## Calculated transverse speed of sound, static permittivity, longitudinal speed of sound and band gap for crystals of space group Imm2

For 8 crystals of space group Imm2, transverse speed of sound, static permittivity, longitudinal speed of sound and band gap were calculated with PBE in VASP. The table sums up what came out.

```
crystal	transverse speed of sound (km/s)	static relative permittivity	longitudinal speed of sound (km/s)	band gap (eV)
YScInN3	3.96	62.3	6.940	1.2
AlGaInP3	3.34	12.7	5.854	1.4
Al2Ga3AsP4	3.64	12.4	6.230	1.4
Al3As2P	3.63	11.2	6.330	1.5
ScAlGaN3	4.89	79.1	8.561	1.6
Mg2Zn2SiGeO8	4.21	10.9	7.712	2.3
Mg3Se2S	2.47	7.1	5.022	2.6
Si2N2O	5.72	6.3	9.443	4.7
```

ScAlGaN3 comes out on top for static permittivity with 79.1, while Si2N2O sits at the bottom with 6.3. Sorting by band gap mostly sorts by static permittivity in reverse: crystals with a larger band gap generally show a lower static permittivity. ScAlGaN3 and Al2Ga3AsP4 are a case where it does not hold. ScAlGaN3 has 1.6 eV for band gap and Al2Ga3AsP4 has 1.4 eV, yet the static permittivity of ScAlGaN3 is higher, at 79.1 against 12.4.